### Computed maximum gap near the Fermi level and substitution energy for point defects in crystals that contain carbon

For 6 point defects in crystals that contain carbon, the table gives maximum gap near the Fermi level and substitution energy as calculated with PBE in GPAW.

```
crystal  crystal structure                      defect  max. gap near the Fermi level (eV)  substitution energy (eV)
TiSiC2                P3m1   P-doped, cell of 48 atoms                                0.30                    −0.161
GeSnC2                P3m1  Al-doped, cell of 32 atoms                                1.44                    −0.224
SiSnC2                P3m1  Ta-doped, cell of 36 atoms                                0.64                    −0.371
KYC4                  C2/m  Hf-doped, cell of 36 atoms                                1.95                     1.285
SrC2                I4/mmm  Ba-doped, cell of 24 atoms                                1.70                     0.358
SiC                   P3m1  Bi-doped, cell of 40 atoms                                1.65                     6.205
```

In most cases, the substitution energy is higher where the maximum gap near the Fermi level is larger. Compare Al-doped GeSnC2 with P-doped TiSiC2: Al-doped GeSnC2 has the larger maximum gap near the Fermi level, 1.44 eV against 0.30 eV, and still its substitution energy (−0.224 eV) is lower than that of P-doped TiSiC2 (−0.161 eV).